## Calculated values: density and volume per atom of crystals that contain thallium

The table lists the calculated density and volume per atom of 7 crystals that contain thallium, obtained with PBE in VASP. The mean atomic mass follows from the formula and is not a calculated result.

<table>
<tr><th>crystal</th><th>structure</th><th>density (g/cm³)</th><th>mean atomic mass (u)</th><th>volume per atom (Å³)</th></tr>
<tr><td>Na3ScTlP3</td><td>P4mm</td><td>2.86</td><td>51.40</td><td>29.8</td></tr>
<tr><td>Ti2Tl</td><td>P6/mmm</td><td>8.73</td><td>100.04</td><td>19.0</td></tr>
<tr><td>NdTl2P3</td><td>P6mm</td><td>6.61</td><td>107.65</td><td>27.0</td></tr>
<tr><td>TlPdN</td><td>P4/mmm</td><td>8.43</td><td>108.27</td><td>21.3</td></tr>
<tr><td>TlI2</td><td>I4/mmm</td><td>5.41</td><td>152.73</td><td>46.9</td></tr>
<tr><td>TaTl3Ag3</td><td>P-6m2</td><td>11.50</td><td>159.67</td><td>23.1</td></tr>
<tr><td>Ta2Tl</td><td>P6/mmm</td><td>15.61</td><td>188.76</td><td>20.1</td></tr>
</table>

The crystals with a larger volume per atom mostly have a lower density. Compared with Na3ScTlP3, TlI2 has the larger volume per atom (46.9 Å³ against 29.8 Å³), yet its density is higher, at 5.41 g/cm³ against 2.86 g/cm³. Since density is mean atomic mass over volume per atom, the heavier atoms of TlI2 (152.73 u, compared with 51.40 u for Na3ScTlP3) outweigh its larger volume per atom and make it denser. In the table, the highest density belongs to Ta2Tl (15.61 g/cm³) and the lowest density to Na3ScTlP3 (2.86 g/cm³).